# Table of density, density of states near the Fermi level and lattice parameter a for a set of crystals of space group Pmm2 that contain silicon

The table below lists the density, density of states near the Fermi level and lattice parameter a of 8 crystals of space group Pmm2 that contain silicon, all calculated with WC in SIESTA 5.4.2.

| crystal | density (g/cm³) | DOS within 0.2 eV of the Fermi level (states/eV per atom) | a (Å) |
|---|---|---|---|
| SiGe2C | 4.745 | 0.227 | 3.2008 |
| ZnAg6Si | 9.454 | 0.242 | 2.8909 |
| Ni2SiGe | 7.435 | 0.310 | 3.1561 |
| TiNbW2Si4 | 8.668 | 0.472 | 3.1002 |
| ZrTi3Si2Ge2 | 5.661 | 0.510 | 3.7228 |
| TiNbMo2Si4 | 6.237 | 0.512 | 3.1153 |
| HfTi3Si2Ge2 | 6.867 | 0.539 | 3.7106 |
| TiNbV2Si4 | 5.216 | 0.566 | 3.1910 |

- Sorting the table by lattice parameter a shows that the density mostly goes the other way, so a larger lattice parameter a tends to go with a lower density.
- An exception to this trend shows up with ZrTi3Si2Ge2 and SiGe2C. Although ZrTi3Si2Ge2 has the larger lattice parameter a of the two (3.7228 Å against 3.2008 Å), its density is higher, at 5.661 g/cm³ against 4.745 g/cm³.
- The same happens with HfTi3Si2Ge2 and TiNbV2Si4. Although HfTi3Si2Ge2 has the larger lattice parameter a of the two (3.7106 Å versus 3.1910 Å), its density is higher, with 6.867 g/cm³ for HfTi3Si2Ge2 against 5.216 g/cm³ for TiNbV2Si4.